# Crystals of space group Pm-3m, with calculated density, transverse speed of sound and effective hole mass

Calculations with PBEsol in VASP 6.6.1 gave the density, transverse speed of sound and effective hole mass of 10 crystals of space group Pm-3m, which are collected in the table.

| crystal | density (g/cm³) | transverse speed of sound (km/s) | hole mass (mₑ) |
|---|---|---|---|
| LiAg3Cl4 | 5.0 | 1.4 | 0.69 |
| K4BrCl3 | 2.2 | 2.0 | 1.47 |
| Ba4Se3O | 5.2 | 2.2 | 1.19 |
| Sr3CaS4 | 3.5 | 3.2 | 0.49 |
| Li4Br3Cl | 3.3 | 2.5 | 1.08 |
| Sr4Se3S | 4.4 | 2.6 | 0.41 |
| Na4H3I | 2.1 | 2.4 | 1.29 |
| Ca4Se3O | 3.7 | 3.2 | 0.56 |
| BaPb3F8 | 7.2 | 1.8 | 3.58 |
| Mg4SeO3 | 3.7 | 4.6 | 0.62 |

- Among these crystals the transverse speed of sound is highest for Mg4SeO3 (4.6 km/s) and lowest for LiAg3Cl4 (1.4 km/s).
- As a tendency, the crystals whose effective hole mass is larger show a lower transverse speed of sound.
- One departure from this concerns Na4H3I and LiAg3Cl4. Although the effective hole mass of Na4H3I is larger, at 1.29 mₑ against 0.69 mₑ, its transverse speed of sound is higher, at 2.4 km/s against 1.4 km/s.
- The 3 crystals that contain oxygen have a mean transverse speed of sound of 3.3 km/s. The others have a mean of 2.3 km/s.